The table below gives the density, transverse speed of sound and Grüneisen parameter of 13 crystals that contain mercury, which I calculated with PBEsol in Quantum ESPRESSO.

<table>
<tr><th>crystal</th><th>structure</th><th>density (g/cm³)</th><th>transverse speed of sound (km/s)</th><th>Grüneisen parameter at 300 K</th></tr>
<tr><td>LaHg</td><td>CsCl type</td><td>9.983</td><td>1.30</td><td>1.49</td></tr>
<tr><td>ZrHg3</td><td>Cu3Au type</td><td>13.842</td><td>1.53</td><td>2.45</td></tr>
<tr><td>ZnHg3S4</td><td>P-43m</td><td>6.960</td><td>1.65</td><td>0.50</td></tr>
<tr><td>HgS</td><td>wurtzite</td><td>7.585</td><td>1.43</td><td>0.30</td></tr>
<tr><td>ZnHgTeSe</td><td>Pmm2</td><td>6.944</td><td>1.62</td><td>0.67</td></tr>
<tr><td>BaHgO2</td><td>R-3m</td><td>6.526</td><td>1.35</td><td>0.64</td></tr>
<tr><td>Hf2Hg</td><td>I4/mmm</td><td>14.698</td><td>1.84</td><td>1.56</td></tr>
<tr><td>LaHg2</td><td>P6/mmm</td><td>11.835</td><td>1.58</td><td>2.19</td></tr>
<tr><td>BaSr2Hg3</td><td>P-3m1</td><td>8.028</td><td>1.43</td><td>1.64</td></tr>
<tr><td>MgHgS2</td><td>R3m</td><td>5.011</td><td>1.80</td><td>0.34</td></tr>
<tr><td>CdHgS2</td><td>P3m1</td><td>6.228</td><td>1.62</td><td>0.34</td></tr>
<tr><td>BaHg</td><td>CsCl type</td><td>8.182</td><td>1.42</td><td>1.55</td></tr>
<tr><td>Al2HgS4</td><td>I-4</td><td>4.106</td><td>2.33</td><td>0.58</td></tr>
</table>

I see a general tendency for Grüneisen parameter and density to increase together. The tendency does not hold for Al2HgS4 and HgS. Although Al2HgS4 has the larger Grüneisen parameter, 0.58 compared with 0.30, its density of 4.106 g/cm³ is lower than the 7.585 g/cm³ of HgS. Although the Grüneisen parameter of Hf2Hg (1.56) is close to that of BaHg (1.55), their values of density, 14.698 g/cm³ and 8.182 g/cm³, are well separated.